The table lists the density, volume per atom and formation energy of 14 crystals of space group Pmn2_1 that contain germanium, calculated with PBE in VASP.

```
crystal     density (g/cm³)  volume per atom (Å³)  formation energy (eV/atom)
TiGeO4                 4.99                  10.2                     -2.3266
Si2Ge3Pb               5.28                  25.2                      0.1570
ZrGeO4                 5.52                  11.4                     -2.4536
Ti2Co2SiGe             6.47                  13.5                     -0.7097
Co2SiGe                7.31                  12.4                     -0.3528
Ti2Pd2SiGe             7.37                  15.4                     -0.7756
HfGeO4                 7.77                  11.2                     -2.5293
NiPdGe2                8.45                  15.2                     -0.3393
Ru2SiGe                8.77                  14.3                     -0.3691
ZnAuGe2                8.91                  19.0                      0.1089
Ti2Ni2PtGe             9.11                  14.6                     -0.5667
PdPtSiGe              10.44                  16.0                     -0.5448
PdPtGe2               11.08                  16.7                     -0.4695
HfPtGe2               11.82                  18.2                     -0.4955
```

The formation energy ranges from -2.5293 eV/atom for HfGeO4 to 0.1570 eV/atom for Si2Ge3Pb. The table shows a tendency for the formation energy to increase with the volume per atom.

Ti2Pd2SiGe and Co2SiGe go against this tendency: Ti2Pd2SiGe has the larger volume per atom (15.4 Å³ against 12.4 Å³), yet its formation energy is lower (-0.7756 eV/atom against -0.3528 eV/atom). Crystals that contain oxygen (3 of them) reach a mean formation energy of -2.4365 eV/atom, against -0.3961 eV/atom for the rest.